For this table we calculated the density, lattice parameter a and formation energy of 6 crystals of space group R3m that contain oxygen, using PBEsol+D3 as implemented in SIESTA.

| crystal | density (g/cm³) | a (Å) | formation energy (eV/atom) |
|---|---|---|---|
| NaHO | 2.324 | 3.720 | -1.445 |
| MgCd7O8 | 6.316 | 3.500 | -1.351 |
| MgGaInO4 | 5.506 | 3.358 | -2.164 |
| Mg2Zn3O5 | 4.583 | 3.225 | -2.023 |
| MgZn7O8 | 5.435 | 3.213 | -1.775 |
| Al2O3 | 3.741 | 3.016 | -3.064 |

The largest lattice parameter a in this set belongs to NaHO (3.720 Å). The smallest belongs to Al2O3 (3.016 Å). On the whole, formation energy and lattice parameter a rise together here: a higher formation energy usually comes with a larger lattice parameter a. One exception is MgZn7O8. Its formation energy is higher than that of MgGaInO4 (-1.775 eV/atom against -2.164 eV/atom), yet its lattice parameter a is smaller (3.213 Å against 3.358 Å).